# Crystals of three elements compared by volume per atom, density of states near the Fermi level, density and formation energy

The following 11 crystals of three elements were calculated with rev-vdW-DF2, using CP2K 2026.2. For each crystal the table shows the volume per atom, density of states near the Fermi level, density and formation energy.

\begin{tabular}{lrrrrr}
\hline
crystal & structure & volume per atom (Å³) & DOS within 0.2 eV of the Fermi level (states/eV per atom) & density (g/cm³) & formation energy (eV/atom) \\
\hline
NbRuSi & half-Heusler & 17.236 & 1.22 & 7.131 & -0.269 \\
Ta2PtW & P4/mmm & 16.686 & 0.81 & 18.430 & -0.300 \\
WSnTe4 & P2/m & 30.578 & 0.51 & 7.358 & -0.014 \\
TaMoN2 & P-6m2 & 10.454 & 0.46 & 12.109 & -0.968 \\
TiSi2C3 & Imm2 & 11.375 & 0.43 & 3.408 & 0.226 \\
LaAlPb & I4\_1md & 28.470 & 0.41 & 7.254 & -0.368 \\
Zr4Si3Ge & P2/m & 18.696 & 0.40 & 5.793 & -0.598 \\
ZrWSe4 & P3m1 & 23.315 & 0.35 & 7.015 & -0.750 \\
Os2N3F3 & C2 & 12.171 & 0.29 & 8.177 & -0.554 \\
Pt6Si2Ge & P-6 & 15.154 & 0.21 & 15.819 & -0.466 \\
Ge2SnC & R3m & 20.332 & 0.06 & 5.635 & 0.510 \\
\hline
\end{tabular}

- Of all the crystals listed, NbRuSi has the highest density of states near the Fermi level, at 1.22 states/eV per atom. The lowest value belongs to Ge2SnC, at 0.06 states/eV per atom.
- In this table there is no clear relation between the density of states near the Fermi level and the density.
- The 3 crystals that contain germanium have a mean density of states near the Fermi level of 0.22 states/eV per atom, compared with 0.56 states/eV per atom for the others.